We ran HSE06 calculations in VASP on 14 crystals that contain nitrogen and collected their band gaps in the table below. The crystal structures were relaxed beforehand with PBE, not with the method used for these values. No calculation is needed for the mean atomic mass: it follows from the chemical formula.

| crystal | structure | band gap (eV) | mean atomic mass (u) |
|---|---|---|---|
| In5AsP3N | Cc | 0.0 | 75.6 |
| Al6Sb4AsN | P3m1 | 0.0 | 61.5 |
| Ge3Sn3N8 | P-6 | 1.8 | 49.0 |
| Y4AlGa3N8 | Pm | 2.1 | 44.0 |
| AlGa5AsN5 | Cm | 0.0 | 43.4 |
| Sc2GaInN4 | P2/m | 2.8 | 41.3 |
| ScGaN2 | P4/mmm | 0.4 | 35.7 |
| YGaBN3 | P3m1 | 2.3 | 35.2 |
| Ti2SN2 | Cmc2_1 | 2.2 | 31.2 |
| B6As2PN3 | P31m | 0.9 | 24.0 |
| Mg3ZnSi4N8 | P1 | 5.0 | 22.7 |
| BP2N | Pmm2 | 0.0 | 21.7 |
| B6AsP2N3 | P31m | 1.2 | 20.3 |
| Li7Cu2N3 | R-3m | 1.2 | 18.1 |

We see no clear connection between the mean atomic mass and the band gap in these crystals. If we take only the 5 crystals that contain arsenic, the band gap averages 0.4 eV. Over the remaining crystals it averages 2.0 eV. For Y4AlGa3N8 the mean atomic mass is 44.0 u and the band gap is 2.1 eV. For AlGa5AsN5 the mean atomic mass is almost the same, 43.4 u, but the band gap is 0.0 eV. These results do not show whether all the crystals here can be made. Some of them exist only on paper.